**Crystals that contain yttrium and their net spin moment per atom and density**

Listed here are 8 crystals that contain yttrium with their net spin moment per atom and density. The values come from calculations with PBE, run in VASP 6.6.1. Being fixed by the formula, the mean atomic mass is listed for reference and was not calculated.

```
crystal            mean atomic mass (u)  net moment per atom (μB)  density (g/cm³)
YFeBi2O6 (R3)                     65.87                       0.5            7.494
GdYAl4 (F-43m)                    59.01                       1.3            4.786
YMnSi (P4/nmm)                    57.31                       0.6            5.181
PrYAl4 (F-43m)                    56.29                       0.4            4.470
Y2TiCuO6 (P2_1/m)                 38.52                       0.0            5.493
YMnO3 (R3)                        38.37                       0.2            5.435
Y3Ti2AlO9 (P-3m1)                 35.56                       0.1            5.223
YTiAl2O6 (I-42m)                  28.67                       0.1            4.854
```

The net spin moment per atom ranges from 0.0 μB for Y2TiCuO6 to 1.3 μB for GdYAl4. The net spin moment per atom and the mean atomic mass mostly rise together in this table. Compared with Y2TiCuO6, Y3Ti2AlO9 has a larger net spin moment per atom, 0.1 μB against 0.0 μB. Even so, its mean atomic mass of 35.56 u is lower than that of Y2TiCuO6, 38.52 u. A mean net spin moment per atom of 0.2 μB holds for the 5 crystals that contain oxygen. For the remaining crystals it is 0.8 μB.

PBE usually gives volumes slightly larger than measured, and so densities slightly too low.